## Density, mean nearest-neighbour distance and formation energy of crystals that contain lead

The density, mean nearest-neighbour distance and formation energy shown for the following 8 crystals that contain lead were obtained by calculation, with r2SCAN as the method and GPAW as the code. Unlike the other columns, the mean atomic mass is taken from the formula, not calculated.

```
crystal             density (g/cm³)  mean nearest-neighbour distance (Å)  mean atomic mass (u)  formation energy (eV/atom)
NbPbNO2 (P4/mmm)              8.637                                2.185                  69.2                       -1.60
ZnCu2PbS4 (I-4)               5.303                                2.339                  66.0                       -0.50
Ge2SnPb (Cm)                  6.512                                2.674                 117.8                        0.14
Pb4TeSe3 (C2/m)               7.978                                3.119                 149.2                       -0.56
GePb5C4 (Imm2)                9.231                                2.347                 115.7                        1.19
KPb2 (cubic Laves)            7.097                                3.540                 151.2                       -0.25
Si4GePb (P3m1)                4.626                                2.403                  65.4                        0.20
Pb8Te7Se (Fmm2)               7.914                                3.219                 164.4                       -0.48
```

As a rule, the mean nearest-neighbour distance is larger where the mean atomic mass is higher, though the trend is not strict. One exception is NbPbNO2. Its mean atomic mass of 69.2 u is higher than the 65.4 u of Si4GePb, but its mean nearest-neighbour distance, 2.185 Å, is smaller than that of Si4GePb, 2.403 Å.